**Crystals that contain phosphorus: calculated elastic constant C44, elastic constant C12 and maximum zone-centre phonon frequency without LO shift**

I calculated the elastic constant C44, elastic constant C12 and maximum zone-centre phonon frequency without LO shift of 18 crystals that contain phosphorus with SevenNet-l3i5 in SevenNet 0.13.0 and list the results in the table below.

| crystal | structure | C44 (GPa) | C12 (GPa) | max. phonon at Γ, no LO shift (cm⁻¹) |
|---|---|---|---|---|
| Al4AsP3 | P-4m2 | 53.0 | 36.8 | 424.87 |
| AlGa4AsP4 | R3m | 32.9 | 48.3 | 407.48 |
| BaTaPO2 | P4/mmm | 46.2 | 116.0 | 374.18 |
| V6AlP | Pm-3 | 56.6 | 151.6 | 351.86 |
| Ba3MgP2O | P4/mmm | 9.9 | 19.8 | 445.97 |
| LuCo4P2 | P4_2/mnm | 88.4 | 158.2 | 364.10 |
| CuGeP2 | I-42d | 34.7 | 86.2 | 343.44 |
| Mo4P2C | P-62m | 92.5 | 251.6 | 523.09 |
| Al3P2N | I-4m2 | 64.6 | 52.9 | 505.29 |
| Cs2HgPBr6 | P4/mmm | 8.3 | 19.4 | 216.24 |
| YCd4PO4 | P4/mmm | 20.3 | 80.7 | 429.12 |
| AlGaInP3 | P3m1 | 30.9 | 37.6 | 394.41 |
| Fe2SbP | P-6m2 | 84.8 | 146.6 | 332.86 |
| TaNbPC | P-6m2 | 43.1 | 316.2 | 486.81 |
| In6Sb3As2P | P31m | 15.3 | 33.1 | 296.76 |
| BP | zinc blende | 68.6 | 112.1 | 600.37 |
| Mn3Ni3GeP2 | P-6 | 71.6 | 128.3 | 405.36 |
| Cr6As5P | R32 | 77.7 | 74.2 | 310.08 |

I find no clear relation between the elastic constant C12 and the maximum zone-centre phonon frequency without LO shift in this set. In terms of maximum zone-centre phonon frequency without LO shift, BP (600.37 cm⁻¹) and Cs2HgPBr6 (216.24 cm⁻¹) mark the two ends of the set.

Whether all of these crystals can actually be made is not addressed by the calculations, and some of them exist only on paper.